### Density and minimum direct gap of crystals that contain zirconium

I run r2SCAN+D3(BJ) calculations in VASP 6.6.1 for 7 crystals that contain zirconium, and the table shows the resulting density and minimum direct gap. No calculation goes into the mean atomic mass. The formula fixes it.

```
crystal,structure,mean atomic mass (u),density (g/cm³),minimum direct gap (eV)
ZrHfCl8,P2,55.33,3.4,4.012
ZrSnS4,P2/m,56.36,4.1,0.986
ZrSn3S8,P2/m,58.65,4.2,1.371
Zr3HfS8,C2/m,59.05,4.3,1.273
ZrSeS,P2/m,67.42,4.6,0.977
Zr2TiSe6,C2/m,78.24,5.3,0.438
ZrHf2TiSe8,P2,93.99,6.4,0.540
```

I see a tendency for the minimum direct gap to be smaller in crystals whose density is higher. Against this tendency, ZrSn3S8 has a higher density than ZrSnS4 (4.2 g/cm³ against 4.1 g/cm³) and yet a larger minimum direct gap (1.371 eV against 0.986 eV). Averaged over the crystals that contain selenium, 3 in all, the minimum direct gap is 0.652 eV. For the rest it is 1.910 eV.